Elastic constant C13, minimum optical phonon frequency and elastic constant C11 for a set of crystals of four elements

The table lists the elastic constant C13, minimum optical phonon frequency and elastic constant C11 of 11 crystals of four elements, calculated with Stillinger-Weber in LAMMPS. The mean atomic mass is not a calculated result but follows directly from the chemical formula.

\begin{tabular}{lrrrrr}
\hline
crystal & structure & mean atomic mass (u) & C13 (GPa) & min. optical phonon at Γ (cm⁻¹) & C11 (GPa) \\
\hline
Zn3Cd2HgS6 & P3m1 & 67.8 & 53.64 & 37.2 & 135 \\
Zn5Hg2SeS6 & R3m & 71.4 & 62.16 & 26.3 & 117 \\
Cd6TeSe2S3 & P3m1 & 88.0 & 30.77 & 35.1 & 98 \\
Zn3Hg2Se3S2 & R3m & 89.8 & 47.17 & 35.7 & 105 \\
Cd5Hg2TeS6 & R3m & 91.7 & 36.65 & 29.2 & 107 \\
ZnCd7Te4S4 & R3m & 93.2 & 34.74 & 23.9 & 85 \\
Cd2HgSeS2 & I-4m2 & 94.8 & 43.74 & 77.1 & 106 \\
Zn3Cd2Te4Se & R3m & 101.0 & 32.64 & 31.8 & 83 \\
ZnCd3Te2Se2 & P3m1 & 102.0 & 30.85 & 40.9 & 84 \\
ZnCd2Te2Se & I-4m2 & 104.1 & 36.23 & 64.1 & 82 \\
CdHg5Te3S3 & P3m1 & 132.9 & 37.80 & 21.4 & 73 \\
\hline
\end{tabular}

Of the crystals in the table, Cd2HgSeS2 has the highest minimum optical phonon frequency (77.1 cm⁻¹) and CdHg5Te3S3 the lowest minimum optical phonon frequency (21.4 cm⁻¹). Sorting the crystals by elastic constant C11 does not produce any clear ordering in minimum optical phonon frequency.

Grouping the table by whether the crystals contain selenium gives a mean minimum optical phonon frequency of 44.4 cm⁻¹ for those 7 crystals and 27.9 cm⁻¹ for the others. A similar elastic constant C11 does not imply a similar minimum optical phonon frequency, as seen for Zn3Hg2Se3S2 (105 GPa, 35.7 cm⁻¹) and Cd2HgSeS2 (106 GPa, 77.1 cm⁻¹).